Table of minimum direct gaps, crystals that contain tin

Below are minimum direct gaps of 10 crystals that contain tin. The values come from HSE06 calculations run in VASP. Structures were relaxed beforehand with PBEsol. The mean atomic mass column comes from the chemical formula, not from the calculations.

| crystal | mean atomic mass (u) | minimum direct gap (eV) |
|---|---|---|
| Na2CdSnSe4 (C2/m) | 74 | 1.08 |
| HfSnO4 (Pmc2_1) | 60 | 4.42 |
| SrSnO3 (R-3c) | 51 | 3.69 |
| Si3Sn (R3m) | 51 | 0.97 |
| BaSrTiSnO6 (Pmmm) | 49 | 4.49 |
| SrCaTiSnO6 (Pmmm) | 39 | 4.61 |
| SnSiO4 (Cmmm) | 35 | 4.02 |
| SnSiO4 (P2_1/c) | 35 | 3.99 |
| SiGe2SnO8 (Cmmm) | 35 | 3.73 |
| Mg2SnO4 (P-3m1) | 33 | 3.65 |

Sorting by minimum direct gap gives no recognisable pattern in mean atomic mass. SrSnO3 and Mg2SnO4 have nearly the same minimum direct gap (3.69 eV, 3.65 eV) but clearly different mean atomic mass (51 u, 33 u). Averaged over the 3 crystals that contain strontium, minimum direct gap is 4.26 eV. Over the remaining crystals it is 3.12 eV. The largest minimum direct gap in the table belongs to SrCaTiSnO6 (4.61 eV), the smallest to Si3Sn (0.97 eV).